For 9 point defects in crystals that contain tungsten, the table gives the outward shift of the neighbours, maximum shift of a host atom, defect formation energy and maximum gap near the Fermi level. These are calculated values, obtained with rev-vdW-DF2 in VASP.

| crystal | crystal structure | defect | mean outward shift of neighbours (Å) | max. shift of a host atom (Å) | defect formation energy (eV) | max. gap near the Fermi level (eV) |
|---|---|---|---|---|---|---|
| WMo3Te2Se6 | P3m1 | Te-on-Se antisite (site 3 of 6), cell of 36 atoms | 0.08 | 0.1 | 0.678 | 0.604 |
| WMoSe2S2 | P-6m2 | S-on-W antisite, cell of 24 atoms | 0.04 | 0.1 | 5.249 | 0.218 |
| W3MoTe3Se5 | P3m1 | Se vacancy (site 2 of 5), cell of 35 atoms | 0.02 | 0.1 | 3.268 | 0.303 |
| WMoO6 | Pm | W-on-Mo antisite, cell of 32 atoms | 0.01 | 0.0 | -0.503 | 1.365 |
| WMo3Te8 | P-6m2 | W-on-Mo antisite (site 2 of 2), cell of 36 atoms | 0.00 | 0.0 | 0.599 | 0.721 |
| WMoTeSe3 | P3m1 | Se-on-Te antisite (next to 3 W), cell of 36 atoms | -0.05 | 0.0 | -0.896 | 0.459 |
| WSe2 | P6_3/mmc | Se vacancy, −4.5% biaxial strain in the (0001) plane, cell of 23 atoms | -0.07 | 0.1 | 2.123 | 0.618 |
| W2TeSe2S | P3m1 | Se vacancy (site 1 of 2), cell of 23 atoms | -0.12 | 0.1 | 2.978 | 0.477 |
| WMoTe3Se | P3m1 | Te vacancy (site 3 of 3), cell of 23 atoms | -0.20 | 0.3 | 2.479 | 0.266 |

By and large, the maximum gap near the Fermi level and the defect formation energy move in opposite directions here: where the maximum gap near the Fermi level is larger, the defect formation energy is usually lower. A case that breaks the pattern is the Se vacancy in WSe2. Its maximum gap near the Fermi level of 0.618 eV is larger than the 0.459 eV of the Se-on-Te antisite in WMoTeSe3, and yet its defect formation energy, at 2.123 eV, is higher than the -0.896 eV of the Se-on-Te antisite in WMoTeSe3. The maximum gap near the Fermi level spans a range from 0.218 eV for the S-on-W antisite in WMoSe2S2 up to 1.365 eV for the W-on-Mo antisite in WMoO6, which mark the smallest and largest values in the set.

For the defect energies, the defects are neutral and the reference for exchanged atoms is the pure elements.